### Table of shortest interatomic distance and band gap for crystals with the rock-salt structure

For 8 crystals with the rock-salt structure, we calculated the shortest interatomic distance and band gap with LDA, using the unnamed plane-wave code, and gathered the results in the table. The mean atomic mass is simply worked out from the formula, not calculated like the other properties.

| crystal | shortest distance (Å) | mean atomic mass (u) | band gap (eV) |
|---|---|---|---|
| MgO | 2.08 | 20 | 5.03 |
| TiC | 2.13 | 30 | 0.00 |
| HfN | 2.23 | 96 | 0.00 |
| YN | 2.41 | 51 | 0.00 |
| MgS | 2.56 | 28 | 2.65 |
| MgSe | 2.70 | 52 | 1.72 |
| PbS | 2.92 | 120 | 0.06 |
| PbTe | 3.19 | 167 | 0.57 |

Crystals with a larger shortest interatomic distance tend to have a higher mean atomic mass as well, though not in every case. Compare MgS with HfN. MgS has a larger shortest interatomic distance, 2.56 Å against 2.23 Å, and still its mean atomic mass, at 28 u, is lower than that of HfN, at 96 u.

No crystal in the table exceeds the shortest interatomic distance of PbTe, at 3.19 Å, and none falls below that of MgO, at 2.08 Å. Down the group, the shortest interatomic distance climbs steadily: MgO 2.08 Å, MgS 2.56 Å, MgSe 2.70 Å.